**Debye temperature and refractive index: results for crystals of four elements**

This table holds Debye temperature and refractive index for 14 crystals of four elements. The calculations used PBEsol as implemented in the unnamed plane-wave code.

```
crystal,structure,elastic Debye temperature (K),long-wavelength refractive index
SrAl2Ge2O8,P-3,423,1.678
SrGa2Ge2O8,P-3,359,1.749
Li4AgBr2Cl3,Immm,270,1.917
CsAg2ICl2,P2_1/m,96,1.921
Sc2SiSnO7,Cm,497,1.944
MgGaInO4,Imma,510,1.985
LuScAs2O8,I-4m2,499,1.993
KMg2InS4,I-42m,237,2.161
Cs3KTl4O4,P1,140,2.276
MgSnPbBr6,P312,159,2.292
Mg2InAgS4,I-42m,254,2.361
CaTi2PbO6,Pmm2,371,2.377
ZnBeGe2N4,I-4,697,2.401
SrMgTi2O6,Fm-3m,723,2.523
```

We see no clear link between the Debye temperature and the refractive index here. For the 3 crystals that contain silver, the Debye temperature averages 207 K. The remaining crystals average 420 K. SrMgTi2O6 has the highest Debye temperature, at 723 K. CsAg2ICl2 has the lowest Debye temperature, at 96 K.